Here we look at 14 point defects in crystals that contain oxygen. For each one, the gap between filled and empty levels and maximum atomic spin moment were computed with r2SCAN, using VASP 6.6.1, and the results are collected in the table. Before these calculations, the crystal structures had been relaxed with a different method, PBEsol.

```
crystal    crystal structure                                                             defect  gap between filled and empty levels (eV)  max. spin moment of an atom (μB)
AlGaCu2O4              P-3m1                                         Cd-doped, cell of 32 atoms                                     0.000                              0.11
Hf2SiGeO8                I-4                         Hf vacancy (site 2 of 2), cell of 23 atoms                                     0.000                              0.79
Sc2O3                  P-3m1                                                            16.7% N                                     0.000                              0.56
CaFeSi2O6               C2/c                                                            4.17% N                                     0.388                              3.83
La2O3                 P6/mmm  N-doped, +2% biaxial strain in the (0001) plane, cell of 30 atoms                                     1.140                              0.55
LuH3O3                  P6_3                                         Sr-doped, cell of 28 atoms                                     0.000                              0.08
GdTaO4                  C2/c                                         Cl-doped, cell of 24 atoms                                     0.000                              6.77
ScAlO3                   R3c                                                           12.5% Pb                                     0.503                              0.27
AlGaIn2O6              P-6m2                                         Cd-doped, cell of 40 atoms                                     0.000                              0.19
Mg6ZnO7                 C2/m                         Mg vacancy (site 2 of 3), cell of 41 atoms                                     0.000                              0.24
Y2TaNbO8                  C2                          Y vacancy (site 2 of 2), cell of 23 atoms                                     0.000                              0.56
GeSn3O8                 Pmmm                         Sn vacancy (site 1 of 3), cell of 23 atoms                                     0.000                              0.47
YTaO4                   P2/c                                  Ta interstitial, cell of 25 atoms                                     0.402                              0.34
AlGaO3                   R32                                         Pb-doped, cell of 40 atoms                                     0.261                              0.24
```

For maximum atomic spin moment, the table runs from 0.08 μB for Sr-doped LuH3O3 up to 6.77 μB for Cl-doped GdTaO4. Knowing the maximum atomic spin moment of a crystal in this table tells you little about its gap between filled and empty levels. If we take only the crystals that contain tantalum, there are 3 of them, and their mean maximum atomic spin moment is 2.56 μB. The remaining ones come to 0.67 μB. For N-doped La2O3, the maximum atomic spin moment is 0.55 μB and the gap between filled and empty levels is 1.140 eV. For the Y vacancy in Y2TaNbO8, the maximum atomic spin moment is 0.56 μB, close to that of N-doped La2O3, but the gap between filled and empty levels is 0.000 eV.